## Crystals that contain boron: minimum direct gaps

For 8 crystals that contain boron, the table gives minimum direct gaps as calculated with PBE in SIESTA. The crystal structures come from an earlier relaxation with PBEsol. Mean atomic masses are taken from the formulas, not from the calculations.

```
crystal    structure  mean atomic mass (u)  minimum direct gap (eV)
AlB2PN2        I-4m2                    18                      1.2
Sc3In2BN6       P3m1                    38                      1.1
Sr2MgB2S6       C2/m                    38                      1.7
YScBN3          Imm2                    31                      0.8
InB2N3        Cmc2_1                    30                      0.8
AlB3N4          P3m1                    14                      4.9
AlBO3           R-3c                    17                      6.0
BN          wurtzite                    12                      8.4
```

A higher mean atomic mass tends to go with a smaller minimum direct gap. Compare Sr2MgB2S6 with InB2N3: mean atomic mass 38 u against 30 u, minimum direct gap 1.7 eV against 0.8 eV. The mean atomic mass of Sr2MgB2S6 is higher, and still its minimum direct gap is larger.